# Data brief: minimum direct gaps of crystals that contain sulfur

Calculated values of minimum direct gaps are given for 9 crystals that contain sulfur. The calculations used rSCAN in GPAW. Before the calculations, the structures were relaxed using PBE+D3(BJ). Unlike the other columns, the mean atomic mass comes from the formula alone.

```
crystal           minimum direct gap (eV)  mean atomic mass (u)
Ga2SeS (R3m)                         1.61                 62.62
Sn3SeS5 (R3)                         1.59                 66.16
ZrSeS (P3m1)                         1.49                 67.42
ZrSeS (P-3m1)                        1.39                 67.42
Sn3Se2S4 (P-3m1)                     1.43                 71.37
Zr2Se3S (P3m1)                       1.17                 75.24
SnSeS (P6_3mc)                       1.20                 76.58
W2SeS3 (P3m1)                        1.53                 90.47
WSeS (P6_3mc)                        1.83                 98.29
```

The largest minimum direct gap belongs to WSeS and the smallest minimum direct gap to Zr2Se3S. In this table the mean atomic mass and the minimum direct gap show no clear relation. Crystals that contain zirconium (3 in the table) average 1.35 eV in minimum direct gap, and the rest 1.53 eV.